Calculated values of minimum direct gap, ionisation energy and electron affinity for films with (001) faces that contain silicon

Listed below are 16 films with (001) faces that contain silicon. For each, the minimum direct gap, ionisation energy and electron affinity were obtained by calculation with PBEsol in Quantum ESPRESSO.

```
crystal          crystal structure                    film  minimum direct gap (eV)  ionisation energy (eV)  electron affinity (eV)
SiGeO4(001)                P-42_1m                  11.1 Å                    0.988                   6.460                   5.471
Zr3Si3S4O8(001)                  –   8 Å, S at the surface                    1.570                   5.966                   4.765
SiO2(001)                     C2/c                  10.3 Å                    1.975                   6.725                   4.750
LiInSi2O6(001)                C2/c                  10.1 Å                    1.677                   6.076                   4.398
Si(001)                       C2/m        17.3 Å, H-capped                    0.920                   4.835                   4.164
Si2GeN4(001)                P2_1/m                  13.6 Å                    3.213                   7.280                   4.161
SiGe(001)                     Pmma        22.2 Å, H-capped                    0.591                   4.486                   3.894
Si3Ge(001)                    P2/m        20.1 Å, H-capped                    0.443                   4.294                   3.851
ZnSi2SnO6(001)                C2/c                  10.2 Å                    2.830                   6.179                   3.365
Si2Te3O10(001)                   –  9 Å, Si at the surface                    3.318                   6.435                   3.160
NaScSi2O6(001)                C2/c                   5.1 Å                    2.790                   5.924                   3.144
AlInSi2O7(001)                   –  9 Å, In at the surface                    2.148                   5.046                   2.898
Al2SiO5(001)                  Cmcm                   9.1 Å                    5.303                   7.963                   2.801
SrCaSi(001)                   Pnma                  13.5 Å                    0.301                   2.529                   2.233
Al2Si2O7(001)                    –  9 Å, Al at the surface                    4.822                   6.976                   2.214
CsSi(001)                     Cmcm                   7.8 Å                    0.273                   2.346                   2.074
```

The electron affinity ranges from 2.074 eV for CsSi(001) to 5.471 eV for SiGeO4(001). Within this table, the electron affinity and the ionisation energy show no clear relation.